**Band gap and mean nearest-neighbour distance across crystals of space group R-3**

The table below collects the band gap and mean nearest-neighbour distance for 14 crystals of space group R-3, computed with PBEsol in GPAW 26.7.0.

```json
[
  {"crystal": "MgGeH6", "band gap (eV)": 0.26, "mean nearest-neighbour distance (Å)": 1.719},
  {"crystal": "MgSiO3", "band gap (eV)": 6.04, "mean nearest-neighbour distance (Å)": 1.824},
  {"crystal": "YAlO3", "band gap (eV)": 4.77, "mean nearest-neighbour distance (Å)": 1.971},
  {"crystal": "PdSnF6", "band gap (eV)": 0.00, "mean nearest-neighbour distance (Å)": 2.010},
  {"crystal": "Sc2O3", "band gap (eV)": 4.12, "mean nearest-neighbour distance (Å)": 2.053},
  {"crystal": "PdSnCl6", "band gap (eV)": 0.00, "mean nearest-neighbour distance (Å)": 2.442},
  {"crystal": "LiBiCl6", "band gap (eV)": 0.77, "mean nearest-neighbour distance (Å)": 2.515},
  {"crystal": "LiMo6Se8", "band gap (eV)": 0.00, "mean nearest-neighbour distance (Å)": 2.521},
  {"crystal": "PdPt3Se8", "band gap (eV)": 0.00, "mean nearest-neighbour distance (Å)": 2.532},
  {"crystal": "NaMo6Se8", "band gap (eV)": 0.00, "mean nearest-neighbour distance (Å)": 2.534},
  {"crystal": "InMo6Se8", "band gap (eV)": 0.00, "mean nearest-neighbour distance (Å)": 2.545},
  {"crystal": "PdSnBr6", "band gap (eV)": 0.00, "mean nearest-neighbour distance (Å)": 2.573},
  {"crystal": "Al10CoMo", "band gap (eV)": 0.00, "mean nearest-neighbour distance (Å)": 2.665},
  {"crystal": "TaAl10Cu", "band gap (eV)": 0.00, "mean nearest-neighbour distance (Å)": 2.721}
]
```

Broadly, crystals with a larger mean nearest-neighbour distance have a smaller band gap, though not every pair follows this. Take LiBiCl6 and PdSnF6, though. The mean nearest-neighbour distance of LiBiCl6 is larger, 2.515 Å to 2.010 Å, but its band gap, at 0.77 eV, is larger than the 0.00 eV of PdSnF6. In mean nearest-neighbour distance, YAlO3 and PdSnF6 are almost level, 1.971 Å against 2.010 Å. In band gap they are clearly apart, 4.77 eV against 0.00 eV. Here is a group trend. Moving one element down its column of the periodic table, the mean nearest-neighbour distance grows each time: PdSnF6 2.010 Å, PdSnCl6 2.442 Å, PdSnBr6 2.573 Å. If we look down the mean nearest-neighbour distance column, TaAl10Cu has the largest mean nearest-neighbour distance, 2.721 Å, while MgGeH6 has the smallest mean nearest-neighbour distance, 1.719 Å.